**The mean nearest-neighbour distance, formation energy, density and density of states near the Fermi level of crystals that contain copper, calculated**

This table holds mean nearest-neighbour distance, formation energy, density and density of states near the Fermi level of 17 crystals that contain copper, all worked out by calculation in SIESTA with PBE.

| crystal | structure | mean nearest-neighbour distance (Å) | formation energy (eV/atom) | density (g/cm³) | DOS within 0.2 eV of the Fermi level (states/eV per atom) |
|---|---|---|---|---|---|
| Cu3IrN | Pm-3m | 2.1007 | 0.4671 | 11.282 | 0.80 |
| CuMo3 | R-3m | 2.7288 | 0.3996 | 9.542 | 1.03 |
| TiCu2Mo | P-6m2 | 2.6773 | 0.2341 | 7.874 | 0.96 |
| NiCu4Ag | Pm | 2.5264 | 0.0967 | 9.144 | 0.40 |
| Cd4CuAuSn4 | C2 | 2.7750 | 0.0443 | 8.075 | 0.45 |
| V2Co3Cu3 | C2/m | 2.4428 | 0.0110 | 8.428 | 0.67 |
| Ni4CuAgSn2 | Pm | 2.6067 | 0.0031 | 9.316 | 0.66 |
| Hf2AlCu | P3m1 | 2.7643 | -0.0166 | 9.937 | 0.60 |
| Cu4AgPt | Pm | 2.5781 | -0.0249 | 11.381 | 0.30 |
| InCuAu2Sn | P3m1 | 2.7580 | -0.0300 | 11.044 | 0.32 |
| In4CuAu | I422 | 2.8810 | -0.0592 | 9.095 | 0.40 |
| ZrCuSn2 | P4/nmm | 2.8409 | -0.2877 | 7.889 | 0.51 |
| Al2CuIrRu2 | P4/mmm | 2.5886 | -0.3989 | 10.528 | 1.03 |
| Al3CoCu | P3m1 | 2.4408 | -0.4039 | 4.702 | 0.28 |
| CuPd5Sn2 | Pmm2 | 2.7713 | -0.4307 | 10.625 | 0.41 |
| HfCuN2 | P3m1 | 2.0357 | -0.7595 | 9.307 | 0.87 |
| Sr2CuS3 | P-6 | 2.4530 | -1.2009 | 2.988 | 0.67 |

Cu4AgPt has the highest density in the table, at 11.381 g/cm³, and Sr2CuS3 the lowest, at 2.988 g/cm³. No clear pattern links the formation energy to the density among these crystals. The density hardly differs between NiCu4Ag and HfCuN2, 9.144 g/cm³ and 9.307 g/cm³. Their formation energy does: 0.0967 eV/atom and -0.7595 eV/atom.

Densities calculated with PBE are usually slightly too low, because the volumes are slightly too large.